## Calculated band gaps for crystals that contain oxygen

This page collects the band gaps of 13 crystals that contain oxygen, as calculated with PBEsol in CP2K 2026.2. The geometries used here come from an earlier relaxation with r2SCAN. No calculation is needed for the mean atomic mass, which is fixed by the chemical formula.

```
crystal,mean atomic mass (u),band gap (eV)
LaInO (P4/nmm),89.91,0.0
SrYFe2O5 (P4/mmm),40.91,0.0
SrPdS2O (Cmcm),54.83,0.0
LiInPb2O6 (P-31m),63.22,0.0
In2O3 (Pbcn),55.53,0.8
CaSn2PbO6 (P4/mmm),58.07,1.5
WSnO5 (Cm),54.65,2.0
AlGaO3 (R3m),28.94,3.0
Al6WO12 (R-3),28.30,3.2
KNa3Te2O6 (P-3),38.27,3.4
LaScAl2O6 (R32),33.38,3.8
Mg2Sc3AlO8 (R-3m),24.18,4.2
Al2SiO5 (Pnnm),20.26,5.1
```

Broadly speaking, crystals whose mean atomic mass is higher mostly have a smaller band gap. This does not hold for CaSn2PbO6 and SrYFe2O5. The mean atomic mass of CaSn2PbO6 is higher (58.07 u against 40.91 u), but its band gap of 1.5 eV is larger than the 0.0 eV of SrYFe2O5. Likewise, KNa3Te2O6 and AlGaO3 do not follow the trend. The mean atomic mass of KNa3Te2O6 is higher, at 38.27 u against 28.94 u for AlGaO3, yet the band gap of KNa3Te2O6, 3.4 eV, is larger than that of AlGaO3, 3.0 eV. The mean band gap is 3.9 eV for the 5 crystals that contain aluminium and 1.0 eV for all the others.

Calculations with PBEsol generally underestimate band gaps compared with measurement.